Effective electron mass and band gap of crystals of four elements: calculated values

Calculations with r2SCAN+rVV10 in VASP 6.6.1 provided the effective electron mass and band gap of the 16 crystals of four elements collected in the following table. Prior to these calculations, the structures were relaxed with PBEsol. Calculations of this kind do not establish whether all of these crystals can be synthesized, and some of them exist only as theoretical structures.

| crystal | structure | electron mass (mₑ) | band gap (eV) |
|---|---|---|---|
| HfTiSi2O8 | Imm2 | 2.14 | 2.287 |
| Ba2ZrTiO6 | Pmm2 | 1.94 | 2.824 |
| BaSrTi2O6 | Amm2 | 0.68 | 2.386 |
| BaSc2HfO6 | R32 | 0.54 | 3.419 |
| BaSrHf2O6 | Amm2 | 0.48 | 4.253 |
| YSc2In2N5 | Cm | 0.47 | 1.613 |
| SrLi2Nb2O7 | Cmcm | 0.47 | 2.197 |
| Sr2HfSnO6 | P4/mcc | 0.46 | 4.315 |
| ZrHf2SnO8 | Pmmm | 0.44 | 3.065 |
| K2HBrO | P2_1/m | 0.42 | 4.213 |
| LaLu2AlO6 | I4/m | 0.37 | 2.580 |
| Mg2HfTiO6 | Fm-3m | 0.32 | 1.837 |
| ZrSnPb2O6 | P4/mmm | 0.29 | 2.831 |
| Mg4Te2SeS | Amm2 | 0.25 | 2.336 |
| Mg4Te2SeS | Aem2 | 0.22 | 2.769 |
| AlGaInN3 | Cmc2_1 | 0.19 | 1.814 |

The values given here reveal no systematic dependence of the effective electron mass on the band gap.